## Volume per atom, density and band gap of crystals that contain selenium

We calculate the volume per atom, density and band gap of 11 crystals that contain selenium with PBEsol, using Quantum ESPRESSO, and collect the results in the table below.

```
crystal	volume per atom (Å³)	density (g/cm³)	band gap (eV)
MgBeSe2 (P-4m2)	21.18	3.7	2.674
Mg2HgSeS2 (P3m1)	24.60	4.4	0.605
Zn3CdSe2S2 (Cmm2)	22.06	5.0	1.206
GaCuSiSe4 (Aem2)	22.57	5.0	0.427
ZnCd3Se4 (Pmm2)	26.59	5.6	0.551
CuSe (wurtzite)	19.56	6.0	0.000
In2HgSe4 (Aem2)	28.16	6.3	0.230
Zr2HfTiSe8 (Pmm2)	21.92	6.6	0.000
Cd4Hg4TeSe4S3 (R3m)	27.96	6.7	0.000
Zr2HfTiSe8 (R3m)	20.61	7.0	0.000
GePb3Se4 (Pm-3m)	26.74	7.8	0.000
```

The table shows a tendency for band gap to fall where density rises. One departure is seen for Zn3CdSe2S2, whose density of 5.0 g/cm³ is higher than the 4.4 g/cm³ of Mg2HgSeS2, while its band gap of 1.206 eV is larger than the 0.605 eV of Mg2HgSeS2.